**Crystals that contain zirconium: density of states near the Fermi level, density and formation energy**

Here we compare 6 crystals that contain zirconium. For each one the table gives the density of states near the Fermi level, density and formation energy. The values come from HSE06 calculations in the unnamed code. These results say nothing about whether each crystal can be made. Some of the crystals exist only on paper.

```
crystal     structure  DOS within 0.2 eV of the Fermi level (states/eV per atom)  density (g/cm³)  formation energy (eV/atom)
ZrHfTa2Si2       Fmm2                                                      0.442            11.05                      −0.751
ZrCo        CsCl type                                                      0.352             7.32                      −0.516
Zr4CN2         I4/mmm                                                      0.386             6.86                      −1.389
ZrNbW2N2         Amm2                                                      0.450            12.05                      −0.558
Zr2Nb2CN3        P4mm                                                      0.283             7.71                      −1.353
Zr4C3O           Cmmm                                                      0.198             6.84                      −1.509
```

The density of states near the Fermi level ranges from 0.198 states/eV per atom for Zr4C3O to 0.450 states/eV per atom for ZrNbW2N2. The density and the density of states near the Fermi level tend to rise together. A higher density usually goes with a higher density of states near the Fermi level. An exception is Zr2Nb2CN3 against Zr4CN2: Zr2Nb2CN3 has the higher density of the two (7.71 g/cm³ against 6.86 g/cm³), yet its density of states near the Fermi level of 0.283 states/eV per atom is lower than that of Zr4CN2 (0.386 states/eV per atom). Compare Zr4CN2 with Zr4C3O. The density is almost equal (6.86 g/cm³ and 6.84 g/cm³). The density of states near the Fermi level is not (0.386 states/eV per atom and 0.198 states/eV per atom).